Distance to the site's neighbours and change in volume per atom of point defects in crystals that contain sulfur

The table below lists the distance to the site's neighbours and change in volume per atom of 7 point defects in crystals that contain sulfur, all calculated with PBEsol in the unnamed plane-wave code.

| crystal | crystal structure | defect | mean distance to neighbours (Å) | change in volume (%) |
|---|---|---|---|---|
| Cu2ZnSnS4 | I-42m | W-doped, cell of 40 atoms | 2.29 | -1.07 |
| Ni3S4 | Fd-3m | Co-doped, cell of 28 atoms | 2.22 | -0.50 |
| Mg3Pb4Se4S3 | R3m | 8.33% Sn | 2.97 | -0.31 |
| TiS2 | Fd-3m | 3.12% Se | 2.54 | 0.21 |
| AlAgS2 | P3m1 | 5.56% Se | 2.48 | 1.15 |
| Ag2HgGeTe3S | Cm | Cl-doped, cell of 32 atoms | 2.61 | 2.55 |
| ZnHg3Se2S2 | Pmm2 | I-doped, cell of 32 atoms | 3.02 | 3.19 |

No crystal here goes above the distance to the site's neighbours of I-doped ZnHg3Se2S2, which is 3.02 Å, or below that of Co-doped Ni3S4, which is 2.22 Å. The change in volume per atom and the distance to the site's neighbours mostly go up together in this table: a larger change in volume per atom usually comes with a larger distance to the site's neighbours. Not every crystal fits, though. AlAgS2 with 5.56% Se has a larger change in volume per atom than Mg3Pb4Se4S3 with 8.33% Sn (1.15 % against -0.31 %), yet a smaller distance to the site's neighbours (2.48 Å against 2.97 Å).